**Density of states near the Fermi level and defect formation energy of point defects in crystals that contain hafnium**

For 11 point defects in crystals that contain hafnium, the density of states near the Fermi level and defect formation energy were computed at the PBE level with VASP. The table gives the results.

| crystal | crystal structure | defect | DOS within 0.4 eV of the Fermi level (states/eV per atom) | defect formation energy (eV) |
|---|---|---|---|---|
| ZrHfW4 | F-43m | W vacancy, cell of 23 atoms | 0.730 | 4.06 |
| HfTiN | Pmn2_1 | N interstitial, cell of 25 atoms | 0.507 | -2.67 |
| HfTiGa4 | I-4m2 | Ga-on-Ti antisite, cell of 24 atoms | 0.415 | 1.90 |
| Zr2HfTiSi8 | Cm | Ti-on-Si antisite (site 3 of 6), cell of 24 atoms | 0.407 | 1.32 |
| HfNbN2 | Pmma | Nb vacancy, cell of 31 atoms | 0.389 | 1.55 |
| Hf2AlW2C3 | P-3m1 | W-on-Hf antisite (3-fold site), cell of 48 atoms | 0.367 | 1.22 |
| HfTaN2 | P-6m2 | Ta vacancy, cell of 35 atoms | 0.342 | 2.20 |
| HfTaNbC3 | I4mm | C vacancy (next to 1 Hf, 1 Nb and 4 Ta), cell of 29 atoms | 0.312 | 0.46 |
| HfTa2C3 | P-3m1 | Ta vacancy, cell of 23 atoms | 0.251 | 5.39 |
| Hf2Ta3C5 | R-3m | Ta vacancy (site 2 of 2), cell of 29 atoms | 0.231 | 4.51 |
| Hf2Al4C5 | R-3m | C vacancy (next to 3 Al and 3 Hf), cell of 32 atoms | 0.136 | 1.07 |

Of all entries, the Ta vacancy in HfTa2C3 has the highest defect formation energy, 5.39 eV, and the N interstitial in HfTiN the lowest, -2.67 eV. Across the table, the density of states near the Fermi level and the defect formation energy vary without a clear connection. Averaged over the 3 crystals that contain titanium, the defect formation energy is 0.18 eV. The remaining crystals average 2.56 eV. All defects are treated as neutral. Their energies refer to exchange of atoms with the pure elements.